For each of 16 crystals that contain tin, the bulk modulus and shear modulus were calculated using PET-MAD-S 1.6 as implemented in UPET 0.3.1, and the results are collected in the following table.

| crystal | structure | bulk modulus (GPa) | shear modulus (GPa) |
|---|---|---|---|
| CsRbSnI6 | F-43m | 10.4 | 4.2 |
| GeSn5Pb4 | Imm2 | 38.6 | 16.3 |
| KAgSnF6 | F-43m | 43.7 | 9.4 |
| Ge3Sn3P6N2 | P-6 | 45.8 | 27.7 |
| SnPb6Se7 | R-3m | 47.3 | 22.4 |
| GeSn | Pmma | 48.6 | 25.2 |
| SnH2 | fluorite | 52.2 | 11.3 |
| InAuSn3 | Cc | 54.7 | 16.4 |
| Si2Sn | Cm | 65.9 | 37.3 |
| TlCuSn2P4 | I-4 | 68.2 | 33.0 |
| CuPdSn2 | R3 | 90.0 | 24.0 |
| Si5Ge3SnC3 | P3m1 | 110.4 | 61.4 |
| Pd3Sn | Cu3Au type | 134.2 | 53.9 |
| Ga2CuSnN4 | P-6m2 | 178.7 | 68.8 |
| SiGeSnN4 | P2_1/m | 182.0 | 64.5 |
| SiGe4SnN8 | I-4 | 203.3 | 99.9 |

The shear modulus and the bulk modulus are positively correlated in this set, in that a higher shear modulus usually goes together with a higher bulk modulus. The trend does not hold for Ge3Sn3P6N2 and InAuSn3. The shear modulus is higher for Ge3Sn3P6N2 (27.7 GPa) than for InAuSn3 (16.4 GPa), but the bulk modulus of Ge3Sn3P6N2, 45.8 GPa, is lower than the 54.7 GPa of InAuSn3. Averaged over the 4 crystals that contain silicon, the shear modulus is 65.8 GPa. For the other crystals the average is 26.1 GPa.